On the density, formation energy and volume per atom of crystals of space group Cmm2

For 8 crystals of space group Cmm2, the density, formation energy and volume per atom were calculated with optB88-vdW, using CP2K 2026.2. The results are collected in the following table. The mean atomic mass listed in the table followed from the formula alone, not from the calculations.

\begin{tabular}{lrrrr}
\hline
crystal & mean atomic mass (u) & density (g/cm³) & formation energy (eV/atom) & volume per atom (Å³) \\
\hline
SiGe2Sn3C2 & 69 & 5.475 & 0.62 & 21.0 \\
InBN2 & 38 & 4.413 & 0.05 & 14.5 \\
B2AsN & 28 & 3.225 & 0.04 & 14.2 \\
Ta2NbW3 & 168 & 16.342 & -0.02 & 17.0 \\
Ta2W3Mo & 168 & 16.752 & -0.04 & 16.7 \\
Ta2ReW3 & 183 & 18.446 & -0.05 & 16.5 \\
ScBN2 & 21 & 2.609 & -0.71 & 13.3 \\
AlBN2 & 16 & 2.285 & -1.00 & 12.0 \\
\hline
\end{tabular}

Crystals with a higher mean atomic mass tended to have a larger volume per atom as well. An exception was found in Ta2ReW3 and SiGe2Sn3C2. Although the mean atomic mass was higher for Ta2ReW3 (183 u) than for SiGe2Sn3C2 (69 u), the volume per atom of Ta2ReW3 was smaller: 16.5 Å³ against 21.0 Å³. Of all the crystals listed, SiGe2Sn3C2 had the largest volume per atom and AlBN2 the smallest.